Calculated mean nearest-neighbour distance and band gap for sheets that contain tellurium

We calculated the mean nearest-neighbour distance and band gap of 10 sheets that contain tellurium with PBEsol. The runs were done in the unnamed plane-wave code. The table below collects the results.

```
crystal	mean nearest-neighbour distance (Å)	band gap (eV)
Pt2TeSe	2.5795	0.000
ZrTiTe4	2.7848	0.000
HfTeS	2.6372	0.000
LaTe3	2.9625	0.000
GaSb3Te5Se	2.8216	0.197
Sc4Sb4Te3Se8S	2.7214	0.783
PtSnTeSe2S	2.5099	0.918
Mo3Te3SeS2	2.5047	1.372
Ga6Te2Se3S	2.4416	1.948
Al4In2TeSe3S2	2.4280	2.032
```

A larger mean nearest-neighbour distance usually goes with a smaller band gap in this set. GaSb3Te5Se and Pt2TeSe run against this trend. GaSb3Te5Se has the larger mean nearest-neighbour distance (2.8216 Å against 2.5795 Å). Yet its band gap is larger (0.197 eV against 0.000 eV). The mean band gap is 1.175 eV over the 6 crystals that contain sulfur. It is 0.049 eV over the remaining crystals.